# Calculated minimum direct gap and ionisation energy for films with (110) faces

Below are the minimum direct gap and ionisation energy of 8 films with (110) faces. The calculations used PW91 as implemented in SIESTA. These calculations start from structures relaxed with PBE.

| crystal | crystal structure | film | minimum direct gap (eV) | ionisation energy (eV) |
|---|---|---|---|---|
| Lu2Si2O7(110) | C2/m | 15.9 Å | 4.19 | 6.542 |
| NbBO4(110) | I4_1/amd | 6.7 Å | 2.67 | 7.785 |
| GaP(110) | – | 12 Å, P at the surface | 1.85 | 5.182 |
| Ge(110) | Ia-3 | 5.0 Å, H-capped | 1.45 | 4.876 |
| SiGe(110) | zinc blende | 7.9 Å, H-capped | 1.35 | 4.627 |
| AlP(110) | zinc blende | 9.7 Å | 1.29 | 5.610 |
| InAs(110) | zinc blende | 6.5 Å | 0.94 | 4.873 |
| GaSb(110) | zinc blende | 6.6 Å | 0.56 | 4.514 |

The ionisation energy ranges from 4.514 eV for GaSb(110) to 7.785 eV for NbBO4(110). Crystals with a larger minimum direct gap mostly have a higher ionisation energy as well. Ge(110) and AlP(110) go against this tendency. Ge(110) has the larger minimum direct gap (1.45 eV against 1.29 eV), yet its ionisation energy is lower: 4.876 eV against 5.610 eV.